### Table: elastic constant C11, Poisson's ratio, elastic constant C13 and Debye temperature for crystals that contain lutetium

The table below lists the elastic constant C11, Poisson's ratio, elastic constant C13 and Debye temperature of 8 crystals that contain lutetium, all calculated with PET-OMat-S in UPET.

| crystal | structure | C11 (GPa) | Poisson's ratio | C13 (GPa) | elastic Debye temperature (K) |
|---|---|---|---|---|---|
| LuTlTe2 | R-3m | 56.35 | 0.253 | 21 | 157.7 |
| Lu3Sc5Se | P-62m | 86.04 | 0.258 | 35 | 249.2 |
| LiLu2ZnIn2 | P-6m2 | 101.61 | 0.272 | 38 | 223.3 |
| Lu2NiSi3 | P-6m2 | 170.66 | 0.302 | 66 | 307.5 |
| LuCu5 | P6/mmm | 172.35 | 0.328 | 82 | 298.3 |
| LuIn3C3 | P6_3/mmc | 224.46 | 0.239 | 53 | 374.3 |
| LuPt5 | P6/mmm | 271.33 | 0.333 | 121 | 253.6 |
| LuCo3P2 | P6/mmm | 288.06 | 0.287 | 114 | 442.6 |

The Poisson's ratio and the elastic constant C13 mostly rise together here, with a few crystals out of step. For Lu3Sc5Se and LuIn3C3 the rule breaks down. The Poisson's ratio is 0.258 for Lu3Sc5Se and 0.239 for LuIn3C3, while the elastic constant C13 is 35 GPa for Lu3Sc5Se and 53 GPa for LuIn3C3, so the elastic constant C13 of Lu3Sc5Se is lower. Of all the entries, LuPt5 has the highest Poisson's ratio, at 0.333, and LuIn3C3 has the lowest, at 0.239.